Computed Young's modulus and transverse speed of sound of crystals of four elements

The table below contains 9 crystals of four elements. For each of them it gives the Young's modulus and transverse speed of sound, which were calculated with HSE12s using the unnamed code.

```
crystal	Young's modulus (GPa)	transverse speed of sound (km/s)
LiCoIrSi (F-43m)	348	3.59
GaCuTeS (Cc)	80	2.43
Al4Co2RhRu (I4/mmm)	363	4.49
YScAg2S4 (Cmm2)	91	2.71
Ga2Cu2Te3S (C2)	73	2.27
Al4Co2AgRu (I4/mmm)	279	3.97
Ga2Cu2TeS3 (C2)	86	2.62
AlGaCu2O4 (R-3m)	194	3.56
AlGaAu2O4 (R-3m)	195	2.70
```

The highest Young's modulus in the table belongs to Al4Co2RhRu, at 363 GPa. The lowest belongs to Ga2Cu2Te3S, at 73 GPa. The transverse speed of sound and the Young's modulus tend to go together in this table: a higher transverse speed of sound usually comes with a higher Young's modulus.

Compare YScAg2S4 with AlGaAu2O4. Although YScAg2S4 has the higher transverse speed of sound (2.71 km/s, against 2.70 km/s for AlGaAu2O4), its Young's modulus of 91 GPa is lower than the 195 GPa of AlGaAu2O4. Averaged over the 3 crystals that contain cobalt, the Young's modulus is 330 GPa. For the remaining crystals the mean is 120 GPa.